# Worked example: maximum gap near the Fermi level and maximum atomic spin moment of point defects in crystals that contain magnesium

We start from 13 point defects in crystals that contain magnesium. For each of them the table gives the maximum gap near the Fermi level and maximum atomic spin moment, calculated at the PBE level with SIESTA. The crystal structures had been relaxed with PBEsol before these calculations.

```
crystal    crystal structure                                      defect  max. gap near the Fermi level (eV)  max. spin moment of an atom (μB)
Mg2GeSnO6                 R3                  Ga-doped, cell of 40 atoms                                 3.1                              0.10
Mg2SiSnN4                 C2                  Al-doped, cell of 32 atoms                                 2.2                              0.17
MgSnO3                   R-3         Mg-on-Sn antisite, cell of 40 atoms                                 2.6                              0.24
MgZnGe2O6                 R3                   B-doped, cell of 40 atoms                                 2.6                              0.25
MgSiN2                Pna2_1   N vacancy (site 2 of 2), cell of 31 atoms                                 2.1                              0.28
MgS                   P6_3mc  Mg vacancy (site 2 of 4), cell of 47 atoms                                 3.0                              0.46
MgZn4Se4S                R3m                  Bi-doped, cell of 30 atoms                                 1.5                              0.52
MgZn2O3                I-4m2                  Cu-doped, cell of 30 atoms                                 0.7                              0.55
MgZnSn2O6                 R3  Sn vacancy (site 1 of 2), cell of 39 atoms                                 1.7                              0.57
MgZnCdO3                  Cm                   N-doped, cell of 24 atoms                                 0.4                              0.58
Mg2TiGeO6                 R3                  Cu-doped, cell of 40 atoms                                 1.9                              0.59
MgTiO3                  C2/m                   N-doped, cell of 30 atoms                                 1.4                              0.67
MgFeF4                  Cmmm                Fe vacancy, cell of 23 atoms                                 1.6                              4.09
```

- Crystals with a larger maximum gap near the Fermi level mostly have a smaller maximum atomic spin moment, although this is a tendency rather than a strict rule.
- The Mg vacancy in MgS and Al-doped Mg2SiSnN4 go against this. The maximum gap near the Fermi level is larger for the Mg vacancy in MgS (3.0 eV) than for Al-doped Mg2SiSnN4 (2.2 eV), whereas the maximum atomic spin moment of the Mg vacancy in MgS, 0.46 μB, is larger than that of Al-doped Mg2SiSnN4, 0.17 μB.
- Another case that goes against the trend involves Cu-doped Mg2TiGeO6 and Bi-doped MgZn4Se4S. Although the maximum gap near the Fermi level of Cu-doped Mg2TiGeO6 (1.9 eV) is larger than that of Bi-doped MgZn4Se4S (1.5 eV), the maximum atomic spin moment of Cu-doped Mg2TiGeO6 (0.59 μB) is larger than that of Bi-doped MgZn4Se4S (0.52 μB).